Computed Drude plasma energy, elastic constant C44, bulk modulus and c-axis product of resistivity and mean free path of crystals of space group I-4m2

Listed here are 11 crystals of space group I-4m2 together with their Drude plasma energy, elastic constant C44, bulk modulus and c-axis product of resistivity and mean free path, each obtained from an r2SCAN calculation in the unnamed plane-wave code.

```
crystal,Drude plasma energy (eV),C44 (GPa),bulk modulus (GPa),c-axis product of resistivity and mean free path (×10⁻¹⁶ Ω m²)
VWC,3.94,115.4,237,31.280
AlCuRu2,4.10,112.6,225,10.589
TiPtRuSi2,4.40,43.0,199,9.140
WMoC,4.53,161.7,314,12.892
ZrPtRuSi2,4.96,82.8,207,9.583
HfPdRuSi2,4.97,77.1,200,9.036
TiGa2Ag,4.99,38.8,110,7.575
CuAg2Sn,6.62,33.5,96,15.200
Cu2AgPt,6.78,54.7,166,9.393
AlCu2Pt,7.13,80.5,183,6.805
InCuAg2,8.84,46.4,102,8.507
```

There is a broad tendency for the elastic constant C44 to follow the bulk modulus, so that a higher bulk modulus mostly comes with a higher elastic constant C44. Compare TiPtRuSi2 with Cu2AgPt. The former has the higher bulk modulus, 199 GPa against 166 GPa, but its elastic constant C44 is lower, 43.0 GPa against 54.7 GPa.

The 4 crystals that contain silver have a mean elastic constant C44 of 43.4 GPa, while the remaining ones average 96.2 GPa. The elastic constant C44 ranges from 33.5 GPa for CuAg2Sn to 161.7 GPa for WMoC.